Calculated values of formation energy and band gap for crystals that contain phosphorus

This table collects calculated values of formation energy and band gap for 8 crystals that contain phosphorus. The calculations used PBE as implemented in Quantum ESPRESSO. The formula alone fixes the mean atomic mass listed in the table. Whether each of these crystals can actually be made is not settled by such calculations. Some are known only on paper.

```json
[
  {"crystal": "ZnAgP2HO7 (P-1)", "mean atomic mass (u)": 29, "formation energy (eV/atom)": -1.67, "band gap (eV)": 2.634},
  {"crystal": "NbPO5 (P4/nmm)", "mean atomic mass (u)": 29, "formation energy (eV/atom)": -2.45, "band gap (eV)": 3.264},
  {"crystal": "Al5GaP6 (Cm)", "mean atomic mass (u)": 33, "formation energy (eV/atom)": -0.60, "band gap (eV)": 1.847},
  {"crystal": "Al4InAs2P3 (R3m)", "mean atomic mass (u)": 47, "formation energy (eV/atom)": -0.49, "band gap (eV)": 1.351},
  {"crystal": "Ga3In2P5 (I-4m2)", "mean atomic mass (u)": 59, "formation energy (eV/atom)": -0.33, "band gap (eV)": 0.913},
  {"crystal": "Ga2Sb3AsP4 (R3m)", "mean atomic mass (u)": 70, "formation energy (eV/atom)": 0.06, "band gap (eV)": 0.000},
  {"crystal": "Al3Sb3As5P (P3m1)", "mean atomic mass (u)": 71, "formation energy (eV/atom)": -0.06, "band gap (eV)": 0.000},
  {"crystal": "In5As4P (I-4m2)", "mean atomic mass (u)": 90, "formation energy (eV/atom)": -0.24, "band gap (eV)": 0.000}
]
```

Averaged over the 4 crystals that contain arsenic, the band gap is 0.338 eV. For the remaining crystals the mean is 2.164 eV. Where the formation energy is higher, the band gap is usually smaller.